# Crystals of space group I4mm compared by mean nearest-neighbour distance and Debye temperature

Calculations with MACE-MPA-0 in MACE gave the mean nearest-neighbour distance and Debye temperature of the 18 crystals of space group I4mm in this table.

```
crystal,mean nearest-neighbour distance (Å),elastic Debye temperature (K)
LaInRh2Sb,2.7643,189.43
TiAlCo,2.5194,436.44
ZrHfNbN3,2.2272,507.79
Fe2CoNi2,2.4788,409.10
HfTi2N2O,2.1256,528.54
Al3CuRu,2.5681,491.04
Cu2AgAuSn2,2.7306,168.36
NaLi2CuO2,1.9542,444.18
MnFePd,2.6156,339.90
MnFeCo,2.4674,412.51
BaSr3Sb2O,2.9280,234.47
ZrHfVN3,2.1660,523.84
PdPt3Si4,2.4242,334.33
AlCoCu,2.4544,442.87
HfNb2CN2,2.1928,543.54
Ca4AsPO,2.5668,417.46
WSiGe,2.6236,500.80
LaBiTeO2,2.5843,205.52
```

BaSr3Sb2O has the largest mean nearest-neighbour distance in the table, 2.9280 Å. NaLi2CuO2 has the smallest mean nearest-neighbour distance, 1.9542 Å. Where the Debye temperature is higher, the mean nearest-neighbour distance tends to be smaller. WSiGe breaks this tendency: its Debye temperature is higher than that of PdPt3Si4 (500.80 K against 334.33 K), yet its mean nearest-neighbour distance is larger (2.6236 Å against 2.4242 Å). A near-equal Debye temperature (436.44 K against 444.18 K) does not give TiAlCo and NaLi2CuO2 a similar mean nearest-neighbour distance. It is 2.5194 Å for TiAlCo and 1.9542 Å for NaLi2CuO2.